**A look at substitution energy, change in volume per atom and distance to the site's neighbours in point defects in crystals that contain titanium**

Each of the 15 point defects in crystals that contain titanium in this table comes with its substitution energy, change in volume per atom and distance to the site's neighbours, as calculated with PET-MAD-S 1.6 in UPET 0.3.1.

| crystal | crystal structure | defect | substitution energy (eV) | change in volume (%) | mean distance to neighbours (Å) |
|---|---|---|---|---|---|
| Ti6CN5 | C2/m | B-doped, cell of 24 atoms | 2.47 | 1.3 | 2.1383 |
| Ti2AlN | P6_3/mmc | Nb-doped, cell of 32 atoms | 0.87 | 0.5 | 2.1600 |
| Ti2CN | P4/mmm | B-doped, cell of 32 atoms | 0.96 | 0.6 | 2.1705 |
| ZrHfTiN3 | P3m1 | C-doped, cell of 24 atoms | 1.32 | 0.9 | 2.1820 |
| TiMoN2 | P6_3/mmc | In-doped, cell of 32 atoms | 3.61 | 1.9 | 2.2690 |
| Hf4TiC2N3 | R3m | Bi-doped, cell of 30 atoms | 7.69 | 2.4 | 2.4359 |
| Hf3TiC2N2 | P4mm | S-doped, cell of 32 atoms | 1.26 | 2.6 | 2.4484 |
| TiCo6W | P4/mmm | Hf-doped, cell of 32 atoms | 0.35 | 1.3 | 2.5722 |
| TiBe12 | I4/mmm | Sc-doped, cell of 52 atoms | 0.43 | 1.3 | 2.7182 |
| ZrTiSi2Ge2 | P2 | W-doped, cell of 24 atoms | 1.14 | −3.1 | 2.7249 |
| TiTaAl4 | Imma | Si-doped, cell of 24 atoms | 0.15 | −0.8 | 2.7774 |
| Ti2Al9W | P4/mmm | Ge-doped, cell of 24 atoms | 0.44 | 0.0 | 2.8144 |
| TiTaMo2 | Heusler | Hf-doped, cell of 32 atoms | 0.19 | 0.8 | 2.8164 |
| TiTaAl2 | Cmmm | Hf-doped, cell of 36 atoms | −0.21 | 0.8 | 2.8878 |
| Ti2ZnPd | P4mm | In-doped, cell of 32 atoms | 0.31 | 1.5 | 2.9373 |

- There is a clear tendency here for a larger distance to the site's neighbours to come with a lower substitution energy.
- Bi-doped Hf4TiC2N3 and Nb-doped Ti2AlN go against this trend. Bi-doped Hf4TiC2N3 has the larger distance to the site's neighbours (2.4359 Å against 2.1600 Å), yet its substitution energy is higher, at 7.69 eV against 0.87 eV.
- Likewise, In-doped TiMoN2 has a larger distance to the site's neighbours than B-doped Ti2CN (2.2690 Å and 2.1705 Å respectively), yet its substitution energy is higher: 3.61 eV, compared with 0.96 eV for B-doped Ti2CN.
- Split the table in two. The 7 crystals that contain nitrogen average 2.2577 Å in distance to the site's neighbours, the others 2.7811 Å.